Using Quantum ESPRESSO at the LDA level, we obtain the mean nearest-neighbour distance, minimum direct gap and effective electron mass for 13 crystals that contain mercury. The table below summarizes them. The calculations do not produce the mean atomic mass. We obtain it from the formula.

```
crystal            mean nearest-neighbour distance (Å)  mean atomic mass (u)  minimum direct gap (eV)  electron mass (mₑ)
CaZnHgTe3 (P3m1)                                 2.732                 114.8                      0.4               0.054
MgZnHgTe3 (P3m1)                                 2.691                 112.2                      0.4               0.046
Cd2HgCl6 (Immm)                                  2.526                  70.9                      1.6               0.314
MgHgS2 (R3m)                                     2.448                  72.3                      0.6               0.093
ZnCd2HgS4 (P-4m2)                                2.430                  77.4                      0.6               0.079
ZnHgS2 (P3m1)                                    2.348                  82.5                      0.3               0.055
Cd2HgF6 (Immm)                                   2.304                  59.9                      1.7               0.344
Cu2HgSiS4 (I-42m)                                2.215                  60.5                      0.5               0.128
Be3HgSe2S2 (Pmm2)                                2.184                  56.2                      1.5               0.263
BeHgS2 (R3m)                                     2.171                  68.4                      0.8               0.131
Mg4CdHgO6 (P2/m)                                 2.126                  42.2                      1.4               0.268
Mg4HgO5 (Immm)                                   2.070                  37.8                      1.7               0.336
MgHgO2 (R-3m)                                    1.989                  64.2                      2.3               0.375
```

The mean nearest-neighbour distance spans a range from 1.989 Å for MgHgO2 to 2.732 Å for CaZnHgTe3. A higher mean atomic mass tends to go with a larger mean nearest-neighbour distance in this table. ZnHgS2 and Cd2HgCl6 depart from the trend. With a mean atomic mass of 82.5 u, ZnHgS2 exceeds Cd2HgCl6 (70.9 u), yet the mean nearest-neighbour distance of ZnHgS2, 2.348 Å, is smaller than that of Cd2HgCl6, 2.526 Å.